I computed the band gaps of 14 crystals of space group R3m at the PBEsol level with FLEUR MaX-R8.1, and the table below summarizes the values. I took the geometries from a prior relaxation with PBE+D3(BJ). Note on the mean atomic mass: it follows from the formula and does not depend on the calculations.

```
crystal,mean atomic mass (u),band gap (eV)
InTe,121.2,0.16
NbS2,52.3,0.00
GaSe,74.3,0.67
BiSbSe3,113.5,0.00
GaInSeS,73.9,0.44
GaAgSeS,72.2,0.00
InCuNF,52.8,0.00
WSeS,98.3,0.79
WS2,82.7,0.85
InAuNF,86.2,0.00
GaTlTeSe,120.2,0.00
LiAsNF,28.7,1.41
Ga2TeSe,86.5,0.22
GaInSe2,85.6,0.25
```

The mean atomic masses show no clear dependence on the band gaps in this table. Band gaps calculated with PBEsol are usually smaller than measured ones. Whether all of these crystals can be prepared is not something these calculations show. Several exist only as hypothetical structures.